# Crystals that contain nitrogen: density of states near the Fermi level, degree of spin polarisation near the Fermi level and net spin moment per atom

This table holds calculated values of the density of states near the Fermi level, degree of spin polarisation near the Fermi level and net spin moment per atom for 12 crystals that contain nitrogen. The calculations were done in SIESTA 5.4.2 at the revPBE level. Before these calculations, the structures were relaxed with a different method, PBE.

| crystal | structure | DOS within 0.2 eV of the Fermi level (states/eV per atom) | degree of spin polarisation (%) | net moment per atom (μB) |
|---|---|---|---|---|
| VAl3N | Pm-3m | 0.771 | 91.9 | 0.198 |
| VNi3N | Pm-3m | 1.101 | 16.9 | 0.545 |
| ZnCo3N | Pm-3m | 0.891 | 46.5 | 0.621 |
| Sc2Mn2N3Cl3 | P-6m2 | 0.169 | 65.4 | 0.689 |
| VMnN2 | R-3m | 0.642 | 11.0 | 0.913 |
| Mn3ZnN | Pm-3m | 0.911 | 19.7 | 0.917 |
| ZnFe3N | Pm-3m | 0.904 | 44.1 | 1.218 |
| Mg2Mn6CN | P4/mmm | 0.929 | 34.2 | 1.234 |
| Fe3NiN | Pm-3m | 0.897 | 70.3 | 1.653 |
| Mn6Ni2CN | P4/mmm | 0.557 | 5.8 | 1.751 |
| Mn6Hg2CN | P4/mmm | 0.560 | 38.9 | 1.911 |
| Mn6Co2CN | P4/mmm | 0.875 | 44.5 | 1.913 |

For this set of crystals, the net spin moment per atom and the degree of spin polarisation near the Fermi level vary without any clear link between them.